### Fermi velocity and mean nearest-neighbour distance in crystals of space group P3m1

This entry lists 9 crystals of space group P3m1 together with their Fermi velocity and mean nearest-neighbour distance, which I obtained from r2SCAN calculations in GPAW. Mean atomic masses follow from the formulas and are given here only for comparison.

```
crystal	mean Fermi velocity (×10⁵ m/s)	mean atomic mass (u)	mean nearest-neighbour distance (Å)
CoNiPt2	3.7	126.95	2.5248
NbCrC	3.9	52.30	2.0464
NbGeSnC	4.0	74.06	2.2190
Cu2AsCl	4.6	59.37	2.3764
RuPbAsP	5.1	103.54	2.4178
RhPbAsP	6.7	104.00	2.4226
InBSbP	7.7	69.59	2.2231
AuPdSnBi	9.5	157.77	2.7924
CuAg	11.9	85.71	2.6117
```

I see the mean atomic mass and the mean nearest-neighbour distance rising together in most cases: a crystal with a higher mean atomic mass usually has a larger mean nearest-neighbour distance. Compare NbGeSnC with Cu2AsCl: the first has the higher mean atomic mass (74.06 u against 59.37 u) and still the smaller mean nearest-neighbour distance (2.2190 Å against 2.3764 Å). Of all entries, AuPdSnBi comes out with the largest mean nearest-neighbour distance (2.7924 Å), while NbCrC has the smallest (2.0464 Å).